Crystals that contain tellurium: formation energy and volume per atom

This table covers formation energy and volume per atom for 18 crystals that contain tellurium. The numbers come from calculations. They were run in UPET with PET-OMAD-S+D3(BJ). The mean atomic mass is known from the formula alone. The calculations do not produce it.

| crystal | formation energy (eV/atom) | mean atomic mass (u) | volume per atom (Å³) |
|---|---|---|---|
| Mo4TeSe4S3 (Cm) | −0.778 | 77.0 | 18.4 |
| ReTeS (F-43m) | −0.460 | 115.3 | 20.1 |
| W4Te3Se5 (P3m1) | −0.355 | 126.1 | 20.3 |
| MoTeSe (P-3m1) | −0.448 | 100.8 | 20.7 |
| IrSbTe (Pca2_1) | −0.425 | 147.2 | 21.3 |
| Al4Te2SeS (Cm) | −0.456 | 59.3 | 25.3 |
| Zn5PbTe3Se3 (P3m1) | −0.355 | 96.2 | 26.2 |
| BiSbTeSe2 (C2/m) | −0.239 | 123.3 | 27.3 |
| Bi4Sb4Te6Se3S3 (Pm) | −0.285 | 121.1 | 27.4 |
| MgZn5Te6 (Pmm2) | −0.380 | 93.1 | 27.8 |
| Bi4Sb4Te6Se5S (Pm) | −0.267 | 125.8 | 27.9 |
| Sb2Te2Se (R-3m) | −0.181 | 115.5 | 28.0 |
| Bi2Te2S (R3m) | −0.291 | 141.0 | 28.8 |
| NaPTeSe (P3m1) | −0.005 | 65.1 | 29.4 |
| Mg4Te3Se (Pmm2) | −0.853 | 69.9 | 30.2 |
| BiSbTe3 (R3m) | −0.170 | 142.7 | 30.5 |
| Cd2Hg2Te3S (Pm) | −0.202 | 130.1 | 30.7 |
| Hg5Te3Se2 (I-4m2) | −0.070 | 154.4 | 31.1 |

The top value of the formation energy belongs to NaPTeSe: −0.005 eV/atom. The bottom value belongs to Mg4Te3Se: −0.853 eV/atom. A larger volume per atom mostly goes with a higher formation energy. The link is not strict. An exception is Mg4Te3Se compared with W4Te3Se5. Its volume per atom is larger: 30.2 Å³ versus 20.3 Å³. Its formation energy is lower: −0.853 eV/atom versus −0.355 eV/atom.